### Single layers: effective hole mass and band gap

We report the effective hole mass and band gap of 8 single layers. The values were obtained from GLLB-SC calculations in GPAW 26.7.0. All structures were first relaxed with r2SCAN+rVV10, a method other than the one used here.

| crystal | hole mass (mₑ) | band gap (eV) |
|---|---|---|
| MoO3 | 1.35 | 3.45 |
| GeO | 8.60 | 4.61 |
| PbO | 1.90 | 4.95 |
| SnPS3 | 0.53 | 2.82 |
| SnO | 1.09 | 4.29 |
| BN | 0.81 | 7.92 |
| WTe2 | 0.39 | 1.48 |
| MoTe2 | 0.63 | 1.55 |

On the whole, the band gap and the effective hole mass rise together, with a larger band gap mostly matching a larger effective hole mass. A departure from this pattern appears for BN and MoO3. The band gap is larger for BN (7.92 eV) than for MoO3 (3.45 eV), yet the effective hole mass is smaller for BN (0.81 mₑ) than for MoO3 (1.35 mₑ). Of all crystals listed, BN has the largest band gap (7.92 eV), while WTe2 has the smallest band gap (1.48 eV).